Each of the 8 crystals of space group P-4m2 in the table has been treated with RPBE in GPAW, and the density, band gap and volume per atom given there are the results of these calculations. As a rule, RPBE gives band gaps that are smaller than those found by measurement.

```
crystal,density (g/cm³),band gap (eV),volume per atom (Å³)
Ga2SbAs,5.0,0.0,27.75
AlGaBi2,6.2,0.0,34.44
In2SbAs,5.2,0.0,33.81
Si3Sn,3.5,0.3,24.39
CdHgS2,5.7,0.4,27.57
Al2SbAs,3.8,0.8,27.34
B2SbAs,5.5,0.9,16.37
ZrHf3O8,9.0,4.3,11.66
```

The table shows a general tendency for the band gap to decrease with increasing volume per atom, even if individual crystals depart from it. Counter to this trend, the volume per atom of CdHgS2 (27.57 Å³) is larger than that of Si3Sn (24.39 Å³), and yet the band gap of CdHgS2 (0.4 eV) is larger than that of Si3Sn (0.3 eV).